### Crystals that contain oxygen and their Poisson's ratio, shear modulus and Debye temperature

All entries are calculated values: the Poisson's ratio, shear modulus and Debye temperature of 8 crystals that contain oxygen, computed with PET-OMAD-S using UPET 0.3.1.

| crystal | Poisson's ratio | shear modulus (GPa) | elastic Debye temperature (K) |
|---|---|---|---|
| Li6WSiO8 (Pm) | 0.2591 | 37 | 473 |
| WMo2O9 (Cmmm) | 0.2426 | 105 | 627 |
| BaZrO3 (cubic perovskite) | 0.2478 | 93 | 519 |
| WO3 (Cmcm) | 0.3176 | 68 | 436 |
| AlCuO2 (R-3m) | 0.3134 | 77 | 599 |
| WMoO6 (P2_1/m) | 0.2605 | 81 | 523 |
| GeSnO3 (cubic perovskite) | 0.3197 | 69 | 474 |
| WSO2 (P4/mmm) | 0.2718 | 95 | 510 |

A higher shear modulus is, for most entries, accompanied by a higher Debye temperature. One exception concerns WSO2 and AlCuO2. The shear modulus is higher for WSO2 (95 GPa) than for AlCuO2 (77 GPa), whereas the Debye temperature is lower for WSO2 (510 K) than for AlCuO2 (599 K). The highest shear modulus in the table belongs to WMo2O9 (105 GPa), the lowest shear modulus to Li6WSiO8 (37 GPa).